### Crystals of space group P3m1: density of states near the Fermi level, formation energy and volume per atom

Using LDA in the unnamed code, I worked out the density of states near the Fermi level, formation energy and volume per atom for 11 crystals of space group P3m1, and these calculated values make up the table below. It should be said that the mean atomic mass is taken from the formula and is not an output of the calculations.

| crystal | DOS within 0.2 eV of the Fermi level (states/eV per atom) | mean atomic mass (u) | formation energy (eV/atom) | volume per atom (Å³) |
|---|---|---|---|---|
| Ge3Pb | 0.17 | 106.3 | 0.21 | 26.213 |
| Pt2Se3S | 0.22 | 109.9 | -0.45 | 18.545 |
| HfTiNbN3 | 0.37 | 60.2 | -1.87 | 10.209 |
| Ta3Co2NiSi3 | 0.42 | 89.3 | -0.41 | 14.418 |
| TaMoSe2S2 | 0.44 | 83.2 | -0.96 | 18.808 |
| ReMoSe2S2 | 0.45 | 84.0 | -0.61 | 17.785 |
| CoPt2W2Si4 | 0.49 | 103.2 | -0.07 | 15.315 |
| Ta3Nb3C4 | 0.58 | 87.0 | -0.40 | 12.825 |
| Ti2VCu3 | 0.88 | 56.2 | 0.12 | 12.705 |
| Ti2Cu3Mo | 0.95 | 63.7 | 0.15 | 13.260 |
| Ti2NbCu3 | 1.03 | 63.2 | 0.14 | 13.715 |

Broadly speaking, the mean atomic mass and the volume per atom rise together, though there are some exceptions. One exception concerns Ta3Co2NiSi3 and TaMoSe2S2. The mean atomic mass is higher for Ta3Co2NiSi3 (89.3 u) than for TaMoSe2S2 (83.2 u), while the volume per atom of Ta3Co2NiSi3, at 14.418 Å³, is smaller than that of TaMoSe2S2, at 18.808 Å³. If the table is split into the 4 crystals that contain titanium and the remainder, the mean volume per atom is 12.472 Å³ for the first group and 17.701 Å³ for the second. Of the crystals in the table, Ge3Pb has the largest volume per atom (26.213 Å³) and HfTiNbN3 has the smallest volume per atom (10.209 Å³).

The calculations say nothing about whether all these crystals can be made, and a number of them exist only on paper.